Below are 16 films that contain beryllium with their electron affinity, minimum direct gap and mean nearest-neighbour distance. The values come from r2SCAN calculations run in VASP.

```
crystal	crystal structure	film	electron affinity (eV)	minimum direct gap (eV)	mean nearest-neighbour distance (Å)
BeO(001)	P4_2/mnm	13.4 Å	1.069	6.24	1.59
BeF2(0001)	P3_121	10.4 Å	2.195	7.98	1.51
CaBe2As2(11-20)	P-3m1	3.9 Å	2.313	2.58	2.34
MgBeSe2(11-20)	P3m1	7.8 Å	2.540	3.72	2.27
BeS(10-10)	wurtzite	14.8 Å	2.608	4.60	2.07
Zn2BeSeS2(010)	Imm2	22.2 Å	2.884	3.19	2.20
Zn2BeTeS2(010)	Imm2	7.8 Å	3.119	2.07	2.27
MgBe2As2(11-20)	P-3m1	3.8 Å	3.314	2.23	2.29
ZnBeCdSe3(11-20)	P3m1	4.0 Å	3.323	2.96	2.30
BeCd4Te3Se2(010)	Cm	4.3 Å	3.332	2.54	2.50
BeSe(110)	zinc blende	14.6 Å	3.346	3.37	2.20
ZnBeHgTe3(010)	Cm	8.5 Å	3.471	1.95	2.51
Be4CdSe2S3(11-20)	R3m	5.4 Å	3.532	2.93	2.12
Zn2BeS3(11-20)	P3m1	5.5 Å	3.556	3.11	2.16
MgBeHgS3(11-20)	P3m1	7.7 Å	3.721	2.32	2.24
BeSiAs2(110)	I-42d	3.8 Å	4.335	1.69	2.22
```

The mean nearest-neighbour distance ranges from 1.51 Å for BeF2(0001) to 2.51 Å for ZnBeHgTe3(010). In most pairs of crystals, the one with the larger mean nearest-neighbour distance has the smaller minimum direct gap. CaBe2As2(11-20) and BeSiAs2(110) go against this. Although CaBe2As2(11-20) has the larger mean nearest-neighbour distance of the two (2.34 Å and 2.22 Å), its minimum direct gap of 2.58 eV is larger than the 1.69 eV of BeSiAs2(110).